Table of band gaps for crystals of space group P-6m2 that contain oxygen

The band gaps of 8 crystals of space group P-6m2 that contain oxygen were obtained from PBEsol+D3(BJ) calculations run in GPAW, and the results are tabulated here. Structural relaxation had been done beforehand with r2SCAN. The column of mean atomic mass was derived from the formulas alone. As is usual for PBEsol+D3(BJ), the calculated band gaps tend to fall below measured values.

| crystal | mean atomic mass (u) | band gap (eV) |
|---|---|---|
| Ca3ZnO4 | 31.2 | 2.057 |
| In2CdSnO6 | 55.7 | 0.000 |
| ZnCd3O4 | 58.3 | 0.000 |
| SiGeO4 | 27.5 | 4.240 |
| SnSiO4 | 35.1 | 2.805 |
| Ga2CdSnO6 | 46.7 | 0.000 |
| Mg3ZnO4 | 25.3 | 2.368 |
| RbCdCO3F | 39.6 | 1.636 |

A mean band gap of 0.409 eV was found for the 4 crystals that contain cadmium, compared with 2.868 eV for the remaining ones. Where the mean atomic mass was higher, the band gap was usually smaller. One counterexample was SiGeO4, whose mean atomic mass of 27.5 u was higher than that of Mg3ZnO4, at 25.3 u. Its band gap, 4.240 eV, was nevertheless larger than the 2.368 eV found for Mg3ZnO4.